# Mean nearest-neighbour distance and surface energy of films with (11-20) faces that contain nitrogen

Using SevenNet-0 as implemented in SevenNet, the mean nearest-neighbour distance and surface energy of 7 films with (11-20) faces that contain nitrogen were calculated. The results are shown below.

```
crystal          crystal structure   film  mean nearest-neighbour distance (Å)  surface energy (J/m²)
MgSnN2(11-20)                P-6m2  3.7 Å                                2.092                   1.15
NbMoCN(11-20)                 P3m1  7.3 Å                                2.111                   1.65
ScAlInN3(11-20)               P3m1  9.4 Å                                2.011                   1.34
AlWN2(11-20)                  P3m1  5.9 Å                                1.911                   1.05
Hf2CN4(11-20)                P-3m1  8.8 Å                                1.698                   1.20
GaBN2(11-20)                  P3m1  4.3 Å                                1.594                   0.80
Y2ScAlN4(11-20)               R-3m  6.6 Å                                2.041                   1.49
```

Among these crystals, NbMoCN(11-20) has the largest mean nearest-neighbour distance, at 2.111 Å, and GaBN2(11-20) the smallest, at 1.594 Å. The surface energy and the mean nearest-neighbour distance tend to rise together: a higher surface energy usually comes with a larger mean nearest-neighbour distance. For ScAlInN3(11-20) (surface energy 1.34 J/m², mean nearest-neighbour distance 2.011 Å) and MgSnN2(11-20) (surface energy 1.15 J/m², mean nearest-neighbour distance 2.092 Å), the tendency fails: the higher surface energy belongs to ScAlInN3(11-20), yet its mean nearest-neighbour distance is smaller.